## Table of minimum direct gap and maximum atomic spin moment for crystals that contain manganese

Minimum direct gap and maximum atomic spin moment of 10 crystals that contain manganese, from PBE calculations in Quantum ESPRESSO. The structures used had been relaxed with PBEsol. Mean atomic mass follows from the formula, not from the calculations.

```
crystal,structure,mean atomic mass (u),minimum direct gap (eV),max. spin moment of an atom (μB)
MnF2,rutile,31,2.420,4.155
ZrMnO3,R-3,39,2.043,4.017
MgMnO3,R-3,25,1.965,2.379
CaMnO3,R-3,29,1.726,2.373
TiMnO3,R-3,30,1.292,3.847
MnCr2O4,I4_1md,32,1.268,3.728
SrMnO3,I4/mcm,38,0.533,2.222
MgMnO3,I4/mcm,25,0.491,2.183
NaMnAs,P4/nmm,51,0.427,3.282
MnZnO3,I4/mcm,34,0.315,2.095
```

MnF2 tops the table in minimum direct gap with 2.420 eV, and MnZnO3 comes last with 0.315 eV. Mostly, a crystal with a larger minimum direct gap also has a larger maximum atomic spin moment. For MgMnO3 (R-3) the minimum direct gap is larger than for TiMnO3 (1.965 eV, 1.292 eV), but the maximum atomic spin moment is smaller (2.379 μB, 3.847 μB). Likewise, CaMnO3 has a larger minimum direct gap than MnCr2O4 (1.726 eV against 1.268 eV) but a smaller maximum atomic spin moment (2.373 μB against 3.728 μB).